## Density and band gap of crystals that contain sodium

For 10 crystals that contain sodium, density and band gap were calculated with rev-vdW-DF2, using CP2K 2026.2. The atomic mass column is taken from the chemical formula alone.

| crystal | structure | density (g/cm³) | band gap (eV) | mean atomic mass (u) |
|---|---|---|---|---|
| NaInH4 | R-3m | 3.4 | 0.0 | 23.6 |
| Na6BrCl5 | Cmmm | 2.4 | 4.7 | 32.9 |
| CsRbNaScF6 | P4/nmm | 3.9 | 7.0 | 40.0 |
| NaLiSc2Te4 | P4/mmm | 5.0 | 0.0 | 78.8 |
| Na3LiCl4 | Pm-3m | 2.1 | 5.1 | 27.2 |
| Na2O | antifluorite | 2.4 | 1.9 | 20.7 |
| Na3SbS4 | I-43m | 2.9 | 1.7 | 39.9 |
| NaBi | P4/mmm | 6.6 | 0.0 | 116.0 |
| NaCu3Ru2S6 | C2/m | 4.3 | 0.0 | 50.7 |
| NaAg4Sb2 | R-3m | 7.2 | 0.0 | 99.7 |

The band gap and the density tend to move in opposite directions: a larger band gap mostly comes with a lower density. CsRbNaScF6 does not fit this trend. Its band gap is larger than that of Na2O (7.0 eV against 1.9 eV), yet its density is higher (3.9 g/cm³ against 2.4 g/cm³).